# Table of minimum direct gap, effective hole mass and effective electron mass for crystals of three elements

This table contains calculated minimum direct gap, effective hole mass and effective electron mass for 13 crystals of three elements. Method: AM05. Code: SIESTA. Crystal structures were relaxed beforehand with PBEsol.

| crystal | structure | minimum direct gap (eV) | hole mass (mₑ) | electron mass (mₑ) |
|---|---|---|---|---|
| Zn2SeS | P3m1 | 1.75 | 0.37 | 0.14 |
| LaAlO3 | P-3m1 | 2.74 | 1.43 | 0.44 |
| TiSiC2 | P3m1 | 0.69 | 1.22 | 0.46 |
| LaAlSe3 | R-3c | 0.70 | 0.30 | 0.70 |
| AlGaO3 | R32 | 4.09 | 1.76 | 0.33 |
| ScNiSb | half-Heusler | 1.33 | 0.36 | 0.85 |
| Zn7CdO8 | Amm2 | 0.63 | 0.36 | 0.12 |
| Sc5GaN6 | P-6m2 | 1.57 | 0.31 | 0.51 |
| Ga2BP3 | I-4m2 | 0.61 | 0.24 | 0.33 |
| AlInO3 | R-3c | 2.14 | 1.73 | 0.29 |
| YAlO3 | cubic perovskite | 3.43 | 0.72 | 0.44 |
| Al2BP3 | I-4m2 | 0.94 | 0.34 | 0.33 |
| Hf3Si3N8 | R3 | 2.69 | 1.47 | 0.98 |

Extremes of minimum direct gap: maximum 4.09 eV (AlGaO3), minimum 0.61 eV (Ga2BP3). The table shows a broad positive relation between effective hole mass and minimum direct gap: a larger effective hole mass usually accompanies a larger minimum direct gap. A deviation: TiSiC2 has effective hole mass 1.22 mₑ and minimum direct gap 0.69 eV, while Sc5GaN6 has effective hole mass 0.31 mₑ and minimum direct gap 1.57 eV. Although the effective hole mass of TiSiC2 is larger, its minimum direct gap is smaller. Another exception concerns AlInO3 and YAlO3. Although AlInO3 has a larger effective hole mass than YAlO3 (1.73 mₑ against 0.72 mₑ), its minimum direct gap is smaller: 2.14 eV against 3.43 eV. AlGaO3 (effective hole mass 1.76 mₑ) and AlInO3 (effective hole mass 1.73 mₑ) are nearly equal in effective hole mass but not in minimum direct gap, which is 4.09 eV for AlGaO3 and 2.14 eV for AlInO3. The 5 crystals that contain oxygen have a mean minimum direct gap of 2.61 eV, the remaining ones 1.28 eV.